# Computed density of states near the Fermi level and Fermi velocity for crystals of the CdI2 type

Listed here are 16 crystals of the CdI2 type together with their density of states near the Fermi level and Fermi velocity, which were computed with PBE+D3(BJ) using VASP. The column of mean atomic masses is taken from the formulas and does not come from the calculations.

| crystal | DOS within 0.2 eV of the Fermi level (states/eV per atom) | mean Fermi velocity (×10⁵ m/s) | mean atomic mass (u) |
|---|---|---|---|
| TaTe2 | 0.581 | 5.46 | 145 |
| HfTe2 | 0.295 | 5.13 | 145 |
| PdTe2 | 0.482 | 6.80 | 121 |
| TaSe2 | 0.484 | 5.71 | 113 |
| RhSe2 | 0.601 | 5.31 | 87 |
| RuSe2 | 1.232 | 2.94 | 86 |
| MoSe2 | 0.364 | 3.81 | 85 |
| NbSe2 | 0.545 | 5.17 | 84 |
| GeSe2 | 0.286 | 3.34 | 77 |
| ZnSe2 | 0.663 | 6.74 | 74 |
| PdS2 | 0.321 | 4.24 | 57 |
| RuS2 | 1.180 | 2.46 | 55 |
| TiCl2 | 0.656 | 2.80 | 40 |
| CoO2 | 0.839 | 1.53 | 30 |
| NaS2 | 0.804 | 3.57 | 29 |
| VO2 | 0.551 | 1.39 | 28 |

In general, a higher Fermi velocity goes along with a higher mean atomic mass in this set. This is not without exceptions. ZnSe2, whose Fermi velocity of 6.74 ×10⁵ m/s is higher than that of HfTe2 (5.13 ×10⁵ m/s), has a mean atomic mass of 74 u, which is lower than the 145 u of HfTe2. The comparison of PdS2 with RuSe2 yields an exception too, because the Fermi velocity of PdS2 is higher (4.24 ×10⁵ m/s against 2.94 ×10⁵ m/s) and yet its mean atomic mass is lower, 57 u as opposed to 86 u for RuSe2. A mean Fermi velocity of 5.80 ×10⁵ m/s is found for the 3 crystals that contain tellurium, against 3.77 ×10⁵ m/s for all other entries.